## Point defects in crystals that contain sulfur: outward shift of the neighbours, gap between filled and empty levels and maximum shift of a host atom

The following table brings together 10 point defects in crystals that contain sulfur, with outward shift of the neighbours, gap between filled and empty levels and maximum shift of a host atom for each, as calculated with LDA in the program SIESTA.

```
crystal	crystal structure	defect	mean outward shift of neighbours (Å)	gap between filled and empty levels (eV)	max. shift of a host atom (Å)
Pt3Se5S	–	Pt vacancy (next to 2 S and 4 Se), sheet, cell of 26 atoms	-0.3	0.35	2.1
Zn5CdTe3S3	P3m1	Zn vacancy (site 5 of 5), cell of 35 atoms	0.1	0.00	0.9
Cd5Te2SeS2	R3m	S vacancy (site 1 of 2), cell of 29 atoms	-0.2	0.26	0.8
ZrSn3S8	C2/m	S vacancy (site 1 of 4), cell of 23 atoms	0.0	0.00	0.6
In4Se3S	P3m1	Se vacancy (site 3 of 3), cell of 31 atoms	-0.3	0.38	0.3
Ge2SeS	–	Ge vacancy (5-fold site), sheet, cell of 35 atoms	0.0	0.00	0.2
SnS2	CdI2 type	S-on-Sn antisite, cell of 27 atoms	-0.1	0.79	0.1
MoSeS	P-6m2	Se vacancy, cell of 23 atoms	-0.1	0.27	0.1
WSeS	Pm	S vacancy (site 1 of 4), cell of 23 atoms	0.0	0.31	0.1
Mo2SeS3	P3m1	S vacancy (site 2 of 3), cell of 23 atoms	0.0	0.07	0.0
```

As a rule, crystals with a larger gap between filled and empty levels here have a smaller outward shift of the neighbours, though the pattern is not without exceptions. The trend does not always hold. The S-on-Sn antisite in SnS2 has a larger gap between filled and empty levels than the Pt vacancy in Pt3Se5S (0.79 eV against 0.35 eV), yet its outward shift of the neighbours is larger: -0.1 Å compared with -0.3 Å. The same kind of departure appears for the S vacancy in WSeS and the S vacancy in Cd5Te2SeS2. Here the S vacancy in WSeS is the crystal with the larger gap between filled and empty levels, at 0.31 eV rather than 0.26 eV, but its outward shift of the neighbours, 0.0 Å, is larger than the -0.2 Å of the S vacancy in Cd5Te2SeS2.